The following table reports calculated mean nearest-neighbour distance, band gap and maximum atomic spin moment for 8 crystals of space group Cmcm that contain oxygen, obtained with r2SCAN in VASP 6.6.1.

```
crystal,mean nearest-neighbour distance (Å),band gap (eV),max. spin moment of an atom (μB)
CrPO4,1.5992,1.735,2.86
CrAsO4,1.7388,1.441,2.85
NbCrO4,1.8655,1.973,2.84
CrSbO4,1.9033,1.011,2.84
CoSO4,1.5607,1.563,2.73
VNiO3,1.8216,0.535,1.65
CrNO4,1.5303,0.000,1.55
SrCuO2,2.0426,0.000,0.55
```

The steps down the group in the series CrNO4 0.000 eV, CrPO4 1.735 eV, CrAsO4 1.441 eV, CrSbO4 1.011 eV do not produce a uniform change in the band gap. For the majority of entries, a crystal whose maximum atomic spin moment is larger than that of another also has a larger band gap. For CrAsO4 and NbCrO4 the trend is reversed: CrAsO4 has the larger maximum atomic spin moment of the two (2.85 μB against 2.84 μB), while its band gap is smaller (1.441 eV against 1.973 eV).